### Surface energy, minimum direct gap, ionisation energy and mean nearest-neighbour distance across films that contain lithium

Below are calculated values of the surface energy, minimum direct gap, ionisation energy and mean nearest-neighbour distance for 11 films that contain lithium. The method throughout was PBE, run in GPAW.

| crystal | crystal structure | film | surface energy (J/m²) | minimum direct gap (eV) | ionisation energy (eV) | mean nearest-neighbour distance (Å) |
|---|---|---|---|---|---|---|
| Li2BrCl(110) | P4/mmm | 16.0 Å | 0.08 | 5.37 | 6.878 | 2.575 |
| BaLi2Si(100) | Pmmn | 4.7 Å | 0.48 | 0.53 | 2.421 | 2.730 |
| LiI(10-10) | wurtzite | 11.9 Å | 0.11 | 4.40 | 6.569 | 2.721 |
| LiGaSe2(11-20) | R3m | 16.2 Å | 0.18 | 0.69 | 5.479 | 2.396 |
| LiGaAsI(11-20) | R3m | 10.4 Å | 0.33 | 1.05 | 5.011 | 2.563 |
| Li3PSe4(100) | I-42m | 8.9 Å | 0.36 | 1.26 | 5.402 | 2.324 |
| Li4CdP2(11-20) | R-3m | 8.7 Å | 0.48 | 1.05 | 4.220 | 2.443 |
| Li2CdSiGe2(11-20) | R3m | 4.3 Å | 0.39 | 0.50 | 3.906 | 2.543 |
| LiAg3Cl4(100) | C2/m | 19.1 Å | 0.22 | 1.59 | 6.020 | 2.620 |
| Li2ScBiS4(010) | C2/m | 7.6 Å | 0.46 | 2.42 | 5.638 | 2.434 |
| Li2ICl(11-20) | R-3m | 4.0 Å | 0.06 | 4.38 | 6.463 | 2.415 |

Minimum direct gap runs from 0.50 eV for Li2CdSiGe2(11-20) up to 5.37 eV for Li2BrCl(110). On the whole, crystals with a higher ionisation energy also have a larger minimum direct gap. The tendency is not without exceptions. Compare LiGaSe2(11-20) and LiGaAsI(11-20). Although LiGaSe2(11-20) has the higher ionisation energy (5.479 eV, with 5.011 eV for LiGaAsI(11-20)), its minimum direct gap is smaller, at 0.69 eV against 1.05 eV.